This table collects calculated formation energy, maximum zone-centre phonon frequency without LO shift and minimum optical phonon frequency for 9 crystals that contain tantalum, obtained with SevenNet-0 as implemented in SevenNet 0.13.0.

```
crystal             formation energy (eV/atom)  max. phonon at Γ, no LO shift (cm⁻¹)  min. optical phonon at Γ (cm⁻¹)
Zr3TaGe2C2 (Cmm2)                       -0.202                                   666                            -45.1
TaAl3 (Cu3Au type)                      -0.357                                   268                            161.6
Ta8Nb2B5 (C2/m)                         -0.507                                   558                             44.5
TaVN2 (P-6m2)                           -0.915                                   494                             45.4
HfTa2V4N7 (C2/m)                        -1.143                                   538                             62.2
LaTaSn2O6 (Pmm2)                        -2.275                                   832                           -181.1
Sr2TaBiO6 (P4/mmm)                      -2.348                                   731                           -222.1
Sr2TaBiO6 (Amm2)                        -2.431                                   803                            -77.3
KLiTa2O6 (R32)                          -2.657                                   912                           -166.6
```

On the whole, the formation energy runs against the maximum zone-centre phonon frequency without LO shift, with a higher maximum zone-centre phonon frequency without LO shift usually accompanied by a lower formation energy. One case against the tendency: Zr3TaGe2C2, with a higher maximum zone-centre phonon frequency without LO shift than TaVN2 (666 cm⁻¹ against 494 cm⁻¹), has a formation energy of -0.202 eV/atom, which is higher than the -0.915 eV/atom of TaVN2. Of all entries, Zr3TaGe2C2 has the highest formation energy (-0.202 eV/atom) and KLiTa2O6 the lowest (-2.657 eV/atom). Taking only the 4 crystals that contain oxygen, the mean formation energy comes to -2.428 eV/atom. The remaining crystals give -0.625 eV/atom. A negative value in the frequency columns marks an imaginary frequency. Such a value shows that the structure, in this form, is not stable.